### Calculated Fermi velocity and density of states near the Fermi level of crystals that contain arsenic

For 13 crystals that contain arsenic we calculated the Fermi velocity and density of states near the Fermi level with PBE in GPAW, and the results are in the table below. All geometries were relaxed with PBEsol beforehand. Keep in mind that the mean atomic mass is worked out from the formula alone.

```
crystal           mean Fermi velocity (×10⁵ m/s)  DOS within 0.2 eV of the Fermi level (states/eV per atom)  mean atomic mass (u)
Fe2AsCl (P-6m2)                              2.0                                                      0.920                 55.52
Fe2AsBr (P-6m2)                              2.2                                                      0.888                 66.63
MnCrAsP (P3m1)                               3.0                                                      0.772                 53.21
MnAs (NiAs type)                             3.3                                                      0.702                 64.93
CdSiAs2 (R3m)                                3.8                                                      0.291                 72.58
CuAsSe2 (P-4m2)                              3.9                                                      0.361                 74.10
TaAs (wurtzite)                              4.0                                                      1.150                127.94
Cu2AsCl (P3m1)                               4.8                                                      0.386                 59.37
CoAs (NiAs type)                             4.8                                                      0.610                 66.93
Co2AsP (P-6m2)                               4.9                                                      0.584                 55.94
GaInAsN (Pmm2)                               5.1                                                      0.235                 68.37
InBAsN (Pmm2)                                6.6                                                      0.271                 53.64
MgIn2As (Cm)                                 7.4                                                      0.226                 82.22
```

MgIn2As comes out with the highest Fermi velocity, at 7.4 ×10⁵ m/s, while Fe2AsCl has the lowest Fermi velocity, at 2.0 ×10⁵ m/s. There is a rough trend that the Fermi velocity is lower where the density of states near the Fermi level is higher.

The trend breaks for CoAs and CdSiAs2. CoAs has a density of states near the Fermi level of 0.610 states/eV per atom and CdSiAs2 one of 0.291 states/eV per atom, yet the Fermi velocity is 4.8 ×10⁵ m/s for CoAs and 3.8 ×10⁵ m/s for CdSiAs2, so higher for CoAs. We see this again for TaAs compared with MnCrAsP: the density of states near the Fermi level is 1.150 states/eV per atom for TaAs and 0.772 states/eV per atom for MnCrAsP, so TaAs has the higher density of states near the Fermi level, but the Fermi velocity of TaAs is higher at 4.0 ×10⁵ m/s versus 3.0 ×10⁵ m/s. The 3 crystals that contain indium have a mean Fermi velocity of 6.4 ×10⁵ m/s, the others one of 3.7 ×10⁵ m/s.